This table contains 11 crystals of space group P-43m. Their band gaps were not taken from experiment but calculated with PBE in CP2K. Prior to these calculations, all structures were relaxed with PBEsol. The mean atomic mass is not a calculated result but follows directly from the chemical formula.

| crystal | mean atomic mass (u) | band gap (eV) |
|---|---|---|
| In4P3N | 70.8 | 0.000 |
| Mg3Fe3As4 | 54.0 | 0.000 |
| VCu3Te4 | 94.0 | 0.582 |
| Ti4Ni4SiGe3 | 56.0 | 0.712 |
| VCu3Se4 | 69.7 | 0.879 |
| VCu3S4 | 46.2 | 1.101 |
| TiGe3O8 | 32.8 | 1.131 |
| NbAg3Se4 | 91.6 | 1.437 |
| TaAg3Se4 | 102.6 | 1.582 |
| AlGa3P4 | 45.0 | 1.631 |
| Rb4SnS4 | 65.4 | 2.020 |

Within this set of crystals, the band gap cannot be inferred from the mean atomic mass, since no clear connection between the two is present. For the series VCu3S4 1.101 eV, VCu3Se4 0.879 eV, VCu3Te4 0.582 eV, where only one element changes down its group, the band gap is found to decrease monotonically.